### Crystals that contain nickel, mean nearest-neighbour distance and density

We calculated mean nearest-neighbour distance and density for 10 crystals that contain nickel with CHGNet 0.3.0, running the chgnet package. The values follow. The mean atomic mass is not a calculated result but follows from the formula.

```
crystal     structure  mean nearest-neighbour distance (Å)  density (g/cm³)  mean atomic mass (u)
TiCoNiSi6        I4mm                                2.355            4.365                  37.1
Al4Ni3Ag         Cmmm                                2.557            6.186                  49.0
BeNi        CsCl type                                2.254            6.380                  33.9
Co3NiSi4           R3                                2.312            6.561                  43.5
Ni4B3            C2/c                                1.967            7.436                  38.2
NiSb2            Pnnm                                2.568            7.732                 100.7
MnNi2Sn       Heusler                                2.614            8.789                  72.8
GaNi3      Cu3Au type                                2.527            8.942                  61.5
CoNi            Fd-3m                                2.483            9.027                  58.8
NiRu           P4/mmm                                2.591           10.762                  79.9
```

Mean nearest-neighbour distance ranges from 1.967 Å for Ni4B3 to 2.614 Å for MnNi2Sn. Crystals with a larger mean nearest-neighbour distance mostly have a higher mean atomic mass as well. The tendency fails for MnNi2Sn and NiSb2: mean nearest-neighbour distance 2.614 Å against 2.568 Å, mean atomic mass 72.8 u against 100.7 u. The crystal with the larger mean nearest-neighbour distance, MnNi2Sn, has the lower mean atomic mass. With mean nearest-neighbour distance 2.557 Å for Al4Ni3Ag and 2.568 Å for NiSb2, the two are close, yet their mean atomic masses differ clearly: 49.0 u against 100.7 u.